Maximum atomic spin moments of crystals that contain oxygen

The numbers below are calculated, not measured. They give maximum atomic spin moments for 16 crystals that contain oxygen, from r2SCAN runs in Quantum ESPRESSO 7.5. I didn't relax the structures with the method used here. They had been relaxed with PBEsol beforehand. I didn't calculate the mean atomic mass. It's taken from the formula of each crystal.

```
crystal    structure  max. spin moment of an atom (μB)  mean atomic mass (u)
HfTiNb2O8       Cmm2                               0.5                    45
TiAl3O6           R3                               0.7                    22
BaCoO3      P6_3/mmc                               0.8                    49
VO2           rutile                               0.9                    28
Na2NiO2        P-3m1                               1.2                    27
Hf2NbVO8        Cmm2                               1.5                    52
Sr3LiRuO6       R-3c                               1.6                    42
MgTi2NiO6         R3                               1.6                    27
NiO        rock salt                               1.6                    37
Ni3P2O8       P2_1/c                               1.7                    28
Co3O4          Fd-3m                               2.5                    34
Sr2TiMnO6     P4/mmm                               2.5                    37
Ti2CoNiO6         R3                               2.6                    31
Ti2AlFeO6        R-3                               3.3                    27
La2AlFeO6        R-3                               3.9                    46
TiMnO3          Imma                               4.0                    30
```

TiMnO3 has the largest maximum atomic spin moment, at 4.0 μB. HfTiNb2O8 has the smallest, at 0.5 μB. In this set, maximum atomic spin moment and mean atomic mass look unrelated.